This table contains 11 point defects in crystals that contain silicon with their maximum atomic spin moment and maximum gap near the Fermi level, calculated with PBE+D3(BJ) in VASP. Crystal structures were relaxed with PBEsol before these calculations.

| crystal | crystal structure | defect | max. spin moment of an atom (μB) | max. gap near the Fermi level (eV) |
|---|---|---|---|---|
| Si3Ge3N8 | C2 | Ge vacancy (site 1 of 2), cell of 27 atoms | 0.5 | 2.3 |
| Cs2SiAsP | Ima2 | P-on-Si antisite, cell of 30 atoms | 0.1 | 0.6 |
| SiGe5N8 | Cc | Ge vacancy (site 5 of 5), cell of 27 atoms | 0.6 | 1.8 |
| SiBi12O20 | I23 | N-doped, cell of 33 atoms | 0.4 | 2.1 |
| SiGeO4 | Cmmm | N-doped, cell of 24 atoms | 0.5 | 2.2 |
| SiGeN2O | Cm | 25% Al | 0.2 | 3.1 |
| SiO2 | P3_221 | B-doped, cell of 27 atoms | 0.2 | 5.6 |
| Si3N4 | P6_3/m | N vacancy (site 1 of 2), cell of 27 atoms | 0.1 | 2.3 |
| Mg2SiGeO6 | R3 | Mg vacancy (site 1 of 2), cell of 39 atoms | 0.2 | 4.4 |
| Si3GeO8 | P-4 | As-doped, cell of 24 atoms | 0.4 | 1.7 |
| Si3CO8 | C2 | H interstitial, cell of 25 atoms | 0.4 | 2.9 |

Across the listed crystals, maximum gap near the Fermi level and maximum atomic spin moment vary without a clear connection. Crystals that contain oxygen (7 entries) have a mean maximum gap near the Fermi level of 3.1 eV, the others one of 1.8 eV.